**Young's modulus and elastic constant C11 of crystals that contain phosphorus**

Listed below are 14 crystals that contain phosphorus together with their Young's modulus and elastic constant C11, as obtained from calculations with HSE06 in the unnamed plane-wave code.

| crystal | structure | Young's modulus (GPa) | C11 (GPa) |
|---|---|---|---|
| GaIn3Sb2P2 | R3m | 78.8 | 103.19 |
| Al3CuP2Se2 | P-4m2 | 98.7 | 142.65 |
| AlB2SbP2 | P3m1 | 198.6 | 222.89 |
| Al3CuP2S2 | P-4m2 | 108.5 | 157.93 |
| Ag3P | ReO3 type | 32.6 | 117.01 |
| Ta6As5P | P-62m | 305.4 | 279.56 |
| Ga2CuPS2 | I-4m2 | 108.3 | 152.91 |
| Na3P | ReO3 type | 18.0 | 42.10 |
| GaRh5P | P4/mmm | 257.9 | 348.16 |
| Al3CuP2Te2 | P-4m2 | 90.0 | 128.18 |
| GaNi5P | P4/mmm | 257.2 | 310.94 |
| GaPd5P | P4/mmm | 185.4 | 255.04 |
| Sr2NiCuP2 | P-6m2 | 107.6 | 146.79 |
| Ga2CuPSe2 | I-4m2 | 95.4 | 133.53 |

In general, the elastic constant C11 is higher where the Young's modulus is higher. The trend does not hold for all pairs. The Young's modulus of GaIn3Sb2P2 is higher than that of Ag3P (78.8 GPa against 32.6 GPa), but its elastic constant C11 is lower (103.19 GPa against 117.01 GPa). Of all crystals listed, GaRh5P shows the highest elastic constant C11 (348.16 GPa). At the other end of the range stands Na3P, with 42.10 GPa.